This table covers 8 crystals that contain molybdenum. Their formation energy, density and maximum zone-centre phonon frequency without LO shift come from PBEsol calculations run in VASP.

```
crystal   structure  formation energy (eV/atom)  density (g/cm³)  max. phonon at Γ, no LO shift (cm⁻¹)
MoSnPbO6       P312                     -1.7193            6.678                                 718.5
MoSiGe       P4/nmm                     -0.4116            7.734                                 399.8
Al6WMo       P4/mmm                     -0.1741            6.154                                 382.7
TiMo3          Immm                     -0.1492            9.116                                 304.4
TiTaMo2     Heusler                     -0.1220           11.025                                 268.9
TaW2Mo         Pmmm                     -0.1099           16.711                                 254.1
Ru2Mo3N5      P-6m2                     -0.1094            9.275                                 616.0
RuMo         P4/mmm                      0.0677           11.393                                 214.8
```

- MoSnPbO6 has the highest maximum zone-centre phonon frequency without LO shift, 718.5 cm⁻¹, while RuMo has the lowest, 214.8 cm⁻¹.
- As the density increases, the maximum zone-centre phonon frequency without LO shift mostly decreases.
- Compare Ru2Mo3N5 with Al6WMo: the density is 9.275 g/cm³ against 6.154 g/cm³, while the maximum zone-centre phonon frequency without LO shift is 616.0 cm⁻¹ against 382.7 cm⁻¹, so Ru2Mo3N5 has the higher maximum zone-centre phonon frequency without LO shift despite the higher density.